# Overview of shear modulus and mean nearest-neighbour distance for crystals of four elements

I've put the shear modulus and mean nearest-neighbour distance of 15 crystals of four elements into the table below. The figures come from PET-OMat-S calculations run in UPET.

| crystal | structure | shear modulus (GPa) | mean nearest-neighbour distance (Å) |
|---|---|---|---|
| ZrTiCr2N4 | P4/mmm | 120.3 | 2.0856 |
| ZrTi6C2N5 | Cm | 165.3 | 2.1118 |
| Nb2VCN2 | Amm2 | 202.8 | 2.1738 |
| Ta2Nb2VC5 | Imm2 | 173.0 | 2.1872 |
| Sc2AlInN4 | Fmmm | 121.8 | 2.1938 |
| Li2HfNiS4 | P2/m | 30.6 | 2.4021 |
| IrRuSiGe | P2_1 | 43.7 | 2.4023 |
| Al2GaAsP2 | Imm2 | 44.7 | 2.4062 |
| NaCrMoS4 | P2/m | 18.6 | 2.4657 |
| Ta2ReMoP4 | P3m1 | 119.9 | 2.4811 |
| Al2Ga2SbAs3 | Cmm2 | 36.3 | 2.5231 |
| ZnFe2HgSb4 | P-3m1 | 31.3 | 2.6347 |
| HfTiNb2Ge8 | C222 | 82.8 | 2.6631 |
| Ge4SnTe4S | R3m | 17.6 | 2.8228 |
| Cs3K3ZnSe4 | P6_3mc | 6.8 | 3.0342 |

Broadly, the larger the mean nearest-neighbour distance, the lower the shear modulus, though the rule is not strict. HfTiNb2Ge8 goes against this: its mean nearest-neighbour distance is larger than that of Li2HfNiS4 (2.6631 Å against 2.4021 Å), yet its shear modulus is higher (82.8 GPa against 30.6 GPa). If you take the 3 crystals that contain carbon, their mean shear modulus comes to 180.4 GPa, against 56.2 GPa for the remainder.